All 7 films that contain strontium in the table were run with r2SCAN in VASP 6.6.1, and the columns give electron affinity and band gap. The crystal structures had been relaxed with LDA before these calculations.

| crystal | crystal structure | film | electron affinity (eV) | band gap (eV) |
|---|---|---|---|---|
| BaSrSnO4(001) | – | 13 Å, Sr at the surface | 1.265 | 3.51 |
| SrCa2S3(001) | – | 9 Å, Ca at the surface | 2.336 | 2.92 |
| SrS(001) | rock salt | 11.8 Å | 1.888 | 2.81 |
| Ba2SrS3(001) | – | 9 Å, Ba at the surface | 1.371 | 2.31 |
| SrO(110) | rock salt | 5.4 Å | 1.383 | 1.49 |
| SrPb2S3(001) | – | 9 Å, Pb at the surface | 3.178 | 1.41 |
| SrAgAs(11-20) | P6_3/mmc | 6.7 Å | 3.893 | 0.16 |

In general, a larger band gap goes with a smaller electron affinity in this table. SrCa2S3(001) goes against this: its band gap is larger than that of Ba2SrS3(001) (2.92 eV against 2.31 eV), yet its electron affinity is larger, 2.336 eV against 1.371 eV. For SrAgAs(11-20) the band gap is 0.16 eV, the smallest in the set, whereas BaSrSnO4(001) reaches 3.51 eV, the largest.